Table of crystals that contain vanadium with their densities of states near the Fermi level

For 10 crystals that contain vanadium, the table gives densities of states near the Fermi level. Everything in it was computed with PBEsol in SIESTA 5.4.2. The crystal structures were relaxed beforehand with a different method, PBE. The mean atomic mass is taken from the formula, not from any of the calculations.

```
crystal,structure,DOS within 0.2 eV of the Fermi level (states/eV per atom),mean atomic mass (u)
VPt3,Cu3Au type,1.1,159.0
Ta3VP4,Pmm2,0.2,89.7
Ti2Ta2VC5,R-3m,0.3,56.9
TaVS5,I4mm,0.6,56.0
Ti2VWSi4,Pmm2,0.5,55.4
V6AlAs,Pm-3,1.5,50.9
VFeCoSi,F-43m,0.5,48.5
TaV2MoO6,R3,0.4,47.5
VSi2,P6_422,0.6,35.7
Li2VGaO4,P2/m,0.3,24.8
```

At the top end for density of states near the Fermi level is V6AlAs with 1.5 states/eV per atom. At the bottom is Ta3VP4 with 0.2 states/eV per atom. There's no clear trend linking the density of states near the Fermi level to the mean atomic mass among these crystals. Calculations of this kind can't show whether all of these crystals can be made. A few of them exist only on paper so far.